Crystals of space group P2 that contain oxygen: lattice parameter b, formation energy and lattice parameter a

Values of lattice parameter b, formation energy and lattice parameter a are given for 8 crystals of space group P2 that contain oxygen. All were obtained from PBEsol calculations performed with CP2K.

```
crystal     b (Å)  formation energy (eV/atom)  a (Å)
Ge3SnO8    5.5098                       -1.56  4.487
Lu2TaNbO8  5.3566                       -3.29  5.041
Sc2TaNbO8  5.6561                       -3.25  4.813
Hf3SnO8    5.6881                       -3.14  4.877
HfSiGeO6   6.1070                       -2.48  5.323
TiSiGeO6   5.9659                       -2.40  5.297
ZrSiGeO6   6.1512                       -2.45  5.334
La2TaNbO8  5.6909                       -3.26  5.304
```

Where the lattice parameter a is larger, the lattice parameter b is mostly larger too. Lu2TaNbO8 departs from this tendency: its lattice parameter a is larger than that of Sc2TaNbO8 (5.041 Å against 4.813 Å), yet its lattice parameter b is smaller (5.3566 Å against 5.6561 Å).